Here are degree of spin polarisation near the Fermi level, density of states near the Fermi level and maximum atomic spin moment for 9 crystals of space group Cmcm that contain selenium. Every value was calculated with PBEsol, using VASP.

```
crystal,degree of spin polarisation (%),DOS within 0.2 eV of the Fermi level (states/eV per atom),max. spin moment of an atom (μB)
ThMnSe3,29.41,0.216,4.11
ThCrSe3,58.63,0.547,3.14
MnHSe2,29.66,0.544,3.08
CrHSe2,98.69,0.140,2.94
BaCoSeO,57.39,0.598,2.23
CoPbSeO,50.67,0.587,2.22
SrCoSeO,38.54,0.650,2.04
CaCoSeO,19.61,0.722,1.35
FeHSe2,20.31,0.718,0.54
```

In general, a higher density of states near the Fermi level goes with a smaller maximum atomic spin moment in this table. Against the tendency, ThCrSe3 and CrHSe2 stand the other way round in maximum atomic spin moment: ThCrSe3 has the higher density of states near the Fermi level (0.547 states/eV per atom vs. 0.140 states/eV per atom), but a maximum atomic spin moment of 3.14 μB, which is larger than 2.94 μB. The largest maximum atomic spin moment in the table belongs to ThMnSe3 at 4.11 μB, and the smallest to FeHSe2 at 0.54 μB. Going down the group in CaCoSeO 1.35 μB, SrCoSeO 2.04 μB, BaCoSeO 2.23 μB, the maximum atomic spin moment rises at every step. Keep in mind that some of these crystals exist only on paper, and calculations of this kind cannot tell whether each one can be made.